All work function, density of states near the Fermi level and surface energy values in the following table come from PBEsol calculations in CP2K. The table covers 9 films that contain boron.

| crystal | crystal structure | film | work function (eV) | DOS within 0.2 eV of the Fermi level (states/eV per atom) | surface energy (J/m²) |
|---|---|---|---|---|---|
| AlB2AsP2(11-20) | P3m1 | 10.0 Å | 4.7 | 0.1 | 0.69 |
| WB2(10-10) | P6_3/mmc | 10.1 Å | 4.6 | 0.2 | 3.56 |
| AlBP2(100) | C2/m | 11.8 Å | 5.5 | 0.2 | 0.82 |
| RuB2(100) | Pmmn | 4.3 Å | 5.2 | 0.4 | 3.12 |
| VReB4(11-20) | P-6m2 | 7.1 Å | 4.6 | 0.4 | 3.69 |
| CoNiB2(001) | P2_1/m | 5.3 Å | 4.6 | 0.7 | 2.69 |
| CoB(100) | Pnma | 7.6 Å | 3.9 | 0.7 | 3.54 |
| VCoB2(100) | I-4m2 | 7.4 Å | 4.6 | 0.7 | 4.08 |
| Fe2B(101) | I4/mcm | 4.8 Å | 4.1 | 0.8 | 3.13 |

In most cases, the crystals whose density of states near the Fermi level is higher are those whose work function is smaller. Compare RuB2(100) with WB2(10-10): with density of states near the Fermi level values of 0.4 states/eV per atom and 0.2 states/eV per atom, the density of states near the Fermi level of RuB2(100) is higher. Its work function, however, is larger, at 5.2 eV against 4.6 eV.